Calculated band gap, Debye temperature, elastic constant C11 and formation energy of crystals that contain indium

Here are the band gap, Debye temperature, elastic constant C11 and formation energy of 17 crystals that contain indium, as obtained from r2SCAN calculations with the unnamed plane-wave code.

\begin{tabular}{lrrrr}
\hline
crystal & band gap (eV) & elastic Debye temperature (K) & C11 (GPa) & formation energy (eV/atom) \\
\hline
YSc2InN4 (I4/mmm) & 1.0 & 661.9 & 337.56 & -1.49 \\
ScInN2 (P4/mmm) & 1.0 & 636.6 & 395.06 & -1.00 \\
TiInN2 (P4/mmm) & 0.0 & 596.1 & 423.47 & -0.62 \\
AlGaIn2O6 (R3) & 2.8 & 567.6 & 371.83 & -2.22 \\
GaInO3 (R-3) & 2.4 & 510.0 & 344.95 & -1.93 \\
In2MoO6 (P4\_2/mnm) & 1.3 & 496.6 & 230.70 & -1.89 \\
GaIn5N6 (P31m) & 0.3 & 414.2 & 240.00 & -0.18 \\
ScIn5N6 (P31m) & 1.0 & 390.7 & 220.87 & -0.39 \\
InN (zinc blende) & 0.0 & 376.7 & 178.11 & -0.08 \\
AlInAu2O4 (R-3m) & 0.3 & 318.3 & 215.15 & -1.53 \\
LiInCo4Se8 (F-43m) & 0.5 & 305.4 & 110.91 & -0.50 \\
InP (wurtzite) & 1.1 & 301.7 & 116.93 & -0.37 \\
CuInS2 (I-42d) & 0.4 & 289.1 & 94.20 & -0.66 \\
InAuPd2 (P-3m1) & 0.0 & 182.8 & 127.20 & -0.25 \\
AlIn2Sb3 (P-3m1) & 0.0 & 178.8 & 77.57 & -0.02 \\
LiInTe2 (I-42d) & 1.9 & 163.9 & 34.67 & -0.78 \\
In2HgTe4 (I-42m) & 0.9 & 151.6 & 39.42 & -0.41 \\
\hline
\end{tabular}

The extremes of the elastic constant C11 are TiInN2 at 423.47 GPa and LiInTe2 at 34.67 GPa. There is a tendency for the Debye temperature to be higher where the elastic constant C11 is higher. The trend breaks for TiInN2 and YSc2InN4. Although TiInN2 has the higher elastic constant C11 of the two (423.47 GPa and 337.56 GPa), its Debye temperature is lower, at 596.1 K against 661.9 K. The comparison of InAuPd2 with LiInCo4Se8 likewise goes against the trend. The elastic constant C11 of InAuPd2 is higher (127.20 GPa vs. 110.91 GPa), yet the Debye temperature of InAuPd2 is lower (182.8 K vs. 305.4 K). The mean elastic constant C11 is 299.18 GPa among the 6 crystals that contain nitrogen and 160.32 GPa among the others.

These results do not establish that all the crystals can be made, and some of them have only been described on paper.